Table of shear modulus and density for crystals of four elements

Below you'll find 13 crystals of four elements with their shear modulus and density. These are calculated values. The method was PET-MAD-S 1.6, run in UPET 0.3.1.

| crystal | structure | shear modulus (GPa) | density (g/cm³) |
|---|---|---|---|
| NbV2Mo2C5 | I4/mmm | 137.71 | 7.36 |
| Ta3NbGe2Se2 | C2 | 95.82 | 11.14 |
| TiNbGeC | R3m | 77.32 | 6.75 |
| SrCaCu2P2 | P-3m1 | 49.38 | 4.50 |
| Al2Ga2SbAs3 | P3m1 | 37.04 | 4.60 |
| Al2Ga3Sb3As2 | R3m | 34.54 | 4.89 |
| SrCuAgSi | R3m | 29.78 | 5.56 |
| BeCuSn2As4 | I-4 | 29.63 | 5.50 |
| CdHgTeS | P4/mmm | 27.98 | 7.93 |
| Pt2Te2SeS | Pm | 23.31 | 8.92 |
| Al2CuAgSe4 | I-4 | 21.96 | 4.87 |
| K9Te3HF2 | P-3m1 | 13.91 | 2.95 |
| In5Ag4AuSn2 | Cm | 13.80 | 8.88 |

Sorting by shear modulus doesn't bring the density into any clear order. The highest density belongs to Ta3NbGe2Se2, with 11.14 g/cm³. The lowest belongs to K9Te3HF2, with 2.95 g/cm³. K9Te3HF2 and In5Ag4AuSn2 have nearly the same shear modulus, 13.91 GPa and 13.80 GPa. Their density differs clearly, 2.95 g/cm³ against 8.88 g/cm³.